Calculated volume per atom and density of crystals that contain titanium

This table gives calculated values of the volume per atom and density for 12 crystals that contain titanium. The calculations used PBEsol as implemented in GPAW 26.7.0. The column for mean atomic mass is derived from the formula rather than from the calculations.

| crystal | structure | volume per atom (Å³) | mean atomic mass (u) | density (g/cm³) |
|---|---|---|---|---|
| ZrTiO4 | P4/nbm | 10.373 | 33.8 | 5.419 |
| HfTi2SiO8 | C2/m | 10.220 | 35.9 | 5.826 |
| BaTiF6 | R-3m | 14.177 | 37.4 | 4.380 |
| Ti3GaC2 | P6_3/mmc | 12.254 | 39.6 | 5.361 |
| BaSr2Ti3O9 | P-3m1 | 12.117 | 40.0 | 5.483 |
| TiRuCN | R3m | 9.850 | 43.7 | 7.373 |
| Ti2WSiC4 | P3m1 | 12.190 | 44.5 | 6.057 |
| Ti2MoSi5Ge | Cm | 14.013 | 45.0 | 5.329 |
| TiMo3N4 | P2/m | 9.669 | 49.0 | 8.409 |
| TiCo | WC type | 12.998 | 53.4 | 6.822 |
| TiTaNbC3 | P3m1 | 10.649 | 59.6 | 9.298 |
| TiZn3 | Cu3Au type | 14.312 | 61.0 | 7.077 |

The highest density in the table belongs to TiTaNbC3 (9.298 g/cm³), the lowest to BaTiF6 (4.380 g/cm³). Crystals with a higher density tend to have a higher mean atomic mass as well. One counterexample is HfTi2SiO8, whose density of 5.826 g/cm³ is higher than that of Ti2MoSi5Ge (5.329 g/cm³), although its mean atomic mass, 35.9 u, is lower than the 45.0 u of Ti2MoSi5Ge. The lower density of Ti2MoSi5Ge comes from the room its atoms occupy. Its volume per atom is 14.013 Å³, compared with 10.220 Å³ for HfTi2SiO8, and this more than offsets the heavier atoms, because density is mean atomic mass over volume per atom. ZrTiO4 is another exception: it has the higher density (5.419 g/cm³ against 4.380 g/cm³ for BaTiF6), yet its mean atomic mass is lower, at 33.8 u compared with 37.4 u. Density equals the mean atomic mass divided by the volume per atom. For BaTiF6 the volume per atom is 14.177 Å³, against 10.373 Å³ for ZrTiO4, and this explains why BaTiF6 is the less dense crystal despite its heavier atoms. A similar density does not guarantee a similar mean atomic mass. ZrTiO4 (5.419 g/cm³) and Ti2MoSi5Ge (5.329 g/cm³) are close in density, yet their mean atomic mass is 33.8 u and 45.0 u.